## Table of Fermi velocity, bulk modulus and volume per atom for crystals that contain gold

Calculations with r2SCAN in GPAW gave the Fermi velocity, bulk modulus and volume per atom shown here for 9 crystals that contain gold.

```
crystal     structure  mean Fermi velocity (×10⁵ m/s)  bulk modulus (GPa)  volume per atom (Å³)
ScAu        CsCl type                            6.09                 117                  19.4
Ga2Au    antifluorite                           11.62                  87                  19.0
CdAu        CsCl type                           15.81                 107                  18.9
AlGaAu   half-Heusler                           12.05                 111                  18.3
AgAu3      Cu3Au type                           10.78                 140                  17.7
Au3Pd      Cu3Au type                            9.07                 160                  17.1
AuPt             R-3m                            6.92                 208                  16.5
AuPt3      Cu3Au type                            4.25                 235                  16.0
LiGa2Au       Heusler                           11.24                  81                  15.8
```

The table shows a tendency for the bulk modulus to be lower in crystals whose Fermi velocity is higher. An exception is CdAu: its Fermi velocity is higher than that of LiGa2Au (15.81 ×10⁵ m/s against 11.24 ×10⁵ m/s), but its bulk modulus is higher (107 GPa against 81 GPa). The highest Fermi velocity in the table belongs to CdAu (15.81 ×10⁵ m/s), the lowest Fermi velocity to AuPt3 (4.25 ×10⁵ m/s).